The table below collects the mean nearest-neighbour distance, transverse speed of sound and Poisson's ratio of 9 crystals of three elements, all of which were calculated with PBE in VASP 6.6.1.

```
crystal   structure  mean nearest-neighbour distance (Å)  transverse speed of sound (km/s)  Poisson's ratio
GaInS3          R3c                                 2.44                              2.12           0.3735
Cd3PbSe4      Pm-3m                                 2.93                              1.92           0.2963
NaNbO3          R-3                                 2.00                              3.05           0.2882
HfGeO4         Pmmm                                 1.98                              3.65           0.2812
Na4Br3Cl      Pm-3m                                 2.97                              2.05           0.2556
Al4As3P         R3m                                 2.44                              3.55           0.2548
ZrHfN2       P4/mmm                                 2.28                              3.85           0.2527
Li5InP       P4/mmm                                 2.62                              2.66           0.2448
Mg5ZnO6        Cmmm                                 2.12                              5.17           0.2162
```

On the whole, crystals with a larger mean nearest-neighbour distance tend to have a lower transverse speed of sound, although the tendency is not without exceptions. ZrHfN2 runs against this tendency: its mean nearest-neighbour distance of 2.28 Å is larger than that of NaNbO3 (2.00 Å), yet its transverse speed of sound, 3.85 km/s, is higher than the 3.05 km/s found for NaNbO3. Likewise, Mg5ZnO6 has a larger mean nearest-neighbour distance than HfGeO4, with 2.12 Å as opposed to 1.98 Å, but its transverse speed of sound is higher: 5.17 km/s for Mg5ZnO6 and 3.65 km/s for HfGeO4. Of all the crystals listed, Na4Br3Cl shows the largest mean nearest-neighbour distance (2.97 Å), while the smallest mean nearest-neighbour distance belongs to HfGeO4 (1.98 Å).